## Band gap, volume per atom, density and formation energy of crystals that contain sulfur

The band gap, volume per atom, density and formation energy of 13 crystals that contain sulfur were computed at the r2SCAN level with VASP 6.6.1. The table below collects the results.

| crystal | band gap (eV) | volume per atom (Å³) | density (g/cm³) | formation energy (eV/atom) |
|---|---|---|---|---|
| HfSnSO2 (P4/mmm) | 0.9 | 17.094 | 7.0 | −2.1093 |
| MgZn3S4 (P-43m) | 3.0 | 20.299 | 3.6 | −1.1400 |
| BaNiS3 (P6_3/mmc) | 0.0 | 21.644 | 4.5 | −1.1173 |
| TiSnS4 (Imma) | 0.3 | 21.911 | 3.7 | −0.9418 |
| MgAlInTe2S2 (C2) | 1.9 | 29.172 | 3.9 | −0.9232 |
| Zn3HgSe2S2 (Pmm2) | 1.1 | 22.646 | 5.7 | −0.7176 |
| TiSn3Se4S4 (Cm) | 0.4 | 24.739 | 4.7 | −0.6514 |
| K2P4S7 (C2/c) | 1.7 | 25.638 | 2.1 | −0.5222 |
| ScP2S4Br (P4/mmm) | 0.0 | 23.424 | 2.8 | −0.5194 |
| Sn8Se5S3 (C2/m) | 0.0 | 26.168 | 5.7 | −0.4010 |
| Ni3Pb2S2 (R-3m) | 0.0 | 17.774 | 8.7 | −0.3940 |
| Sn2Te3S (R-3m) | 0.0 | 31.577 | 5.7 | −0.1896 |
| Ga2CS (P3m1) | 1.5 | 16.106 | 4.7 | −0.1664 |

Comparing volume per atom with formation energy for these crystals gave no clear tendency in either direction. Sn2Te3S had the largest volume per atom in the table (31.577 Å³), and Ga2CS had the smallest volume per atom (16.106 Å³).